Below you will find 8 crystals that contain cadmium. Their density, formation energy and minimum direct gap were computed with r2SCAN+D4 in VASP 6.6.1.

```
crystal            density (g/cm³)  formation energy (eV/atom)  minimum direct gap (eV)
Mg4CdSe2S3 (R3m)             3.168                       −1.44                     2.81
Zn4CdSe2S3 (R3m)             4.806                       −0.89                     1.82
CdS (wurtzite)               4.763                       −0.83                     1.65
CdS (zinc blende)            4.765                       −0.83                     1.56
CdS (NiAs type)              5.879                       −0.72                     1.28
MgCdO2 (P3m1)                5.025                       −2.05                     1.26
CdSe (wurtzite)              5.555                       −0.74                     1.11
CdHgS2 (P-4m2)               6.136                       −0.53                     0.63
```

Mg4CdSe2S3 comes out on top in minimum direct gap, at 2.81 eV, while CdHgS2 sits at the bottom with 0.63 eV. Crystals with a larger minimum direct gap tend to have a lower density, though not in every case. An example that breaks the pattern: Zn4CdSe2S3 (minimum direct gap 1.82 eV, density 4.806 g/cm³) and CdS (wurtzite) (minimum direct gap 1.65 eV, density 4.763 g/cm³). Although the minimum direct gap of Zn4CdSe2S3 is larger, its density is higher. Taking only the 3 crystals that contain selenium, the mean minimum direct gap comes to 1.91 eV. The rest of the table gives 1.28 eV.